# The defect formation energy, outward shift of the neighbours, maximum gap near the Fermi level and maximum shift of a host atom of point defects in crystals that contain germanium compared

Consider the 7 point defects in crystals that contain germanium in the table below, whose defect formation energy, outward shift of the neighbours, maximum gap near the Fermi level and maximum shift of a host atom have been obtained from PBEsol calculations run in GPAW.

```
crystal    crystal structure                                                                                        defect  defect formation energy (eV)  mean outward shift of neighbours (Å)  max. gap near the Fermi level (eV)  max. shift of a host atom (Å)
GeSiC2                   R3m                                    Ge-on-C antisite (next to 1 Ge and 3 Si), cell of 28 atoms                           3.0                                  0.28                               1.138                            0.3
SiGe                    Pmma                  Si-on-Ge antisite, −1.2% biaxial strain in the (100) plane, cell of 32 atoms                           0.0                                 -0.04                               0.269                            0.0
SiGe3                   C2/m                                   Si-on-Ge antisite (next to 2 Ge and 2 Si), cell of 32 atoms                           0.0                                 -0.04                               0.305                            0.0
Ge2SiN4                   Cc                                             Si-on-Ge antisite (site 2 of 2), cell of 28 atoms                          -2.2                                 -0.09                               2.532                            0.1
SiGeO4                  Cmmm  O vacancy (next to 1 Ge and 2 Si), −1.5% biaxial strain in the (001) plane, cell of 23 atoms                           4.7                                 -0.17                               3.112                            0.7
GeSeS             I2_12_12_1                                                            Ge-on-S antisite, cell of 36 atoms                           1.3                                 -0.20                               1.156                            0.6
Zr2SiGeO8              P-4m2                                           O vacancy (next to 1 Ge and 1 Zr), cell of 23 atoms                           4.1                                 -0.29                               3.780                            0.4
```

If we order the crystals by maximum shift of a host atom, the defect formation energy mostly increases along the list, so a larger maximum shift of a host atom tends to come with a higher defect formation energy. A case that runs against it is the Si-on-Ge antisite in Ge2SiN4, whose maximum shift of a host atom of 0.1 Å exceeds the 0.0 Å of the Si-on-Ge antisite in SiGe, while its defect formation energy of -2.2 eV is lower than the value for the Si-on-Ge antisite in SiGe, 0.0 eV. The defect energies are for neutral defects, with atoms exchanged with the pure elements.